Values of maximum zone-centre phonon frequency without LO shift, volume per atom and formation energy for 9 crystals of space group Imm2 that contain oxygen are given below. They were computed with VASP using PBEsol. Unlike the other columns, mean atomic mass does not come from the calculations but from the formula.

```
crystal     max. phonon at Γ, no LO shift (cm⁻¹)  volume per atom (Å³)  formation energy (eV/atom)  mean atomic mass (u)
LuScAl2O6                                    758                   9.7                       -3.34                  37.0
ScAl2InO6                                    736                   9.7                       -2.82                  31.0
YScAl2O6                                     759                   9.8                       -3.38                  28.4
MgZn2O3                                      540                  11.8                       -1.89                  33.8
Si2N2O                                      1064                  12.1                       -1.74                  20.0
BaCaTi2O6                                    800                  12.2                       -3.21                  36.9
Mg2Zn2CdO5                                   591                  12.7                       -1.86                  37.2
Zn2CdO3                                      531                  13.1                       -1.32                  48.5
KNO2                                        1332                  18.4                       -1.02                  21.3
```

Maximum zone-centre phonon frequency without LO shift ranges from 531 cm⁻¹ for Zn2CdO3 to 1332 cm⁻¹ for KNO2. Maximum zone-centre phonon frequency without LO shift and mean atomic mass tend to move in opposite directions across the table. One exception: maximum zone-centre phonon frequency without LO shift is 758 cm⁻¹ for LuScAl2O6 and 540 cm⁻¹ for MgZn2O3, while mean atomic mass is 37.0 u for LuScAl2O6 and 33.8 u for MgZn2O3, so the mean atomic mass of LuScAl2O6 is higher despite its higher maximum zone-centre phonon frequency without LO shift. The 3 crystals that contain zinc have a mean maximum zone-centre phonon frequency without LO shift of 554 cm⁻¹. For the others, the mean is 908 cm⁻¹. Maximum zone-centre phonon frequency without LO shift is almost equal for MgZn2O3 (540 cm⁻¹) and Zn2CdO3 (531 cm⁻¹), whereas mean atomic mass is 33.8 u and 48.5 u respectively.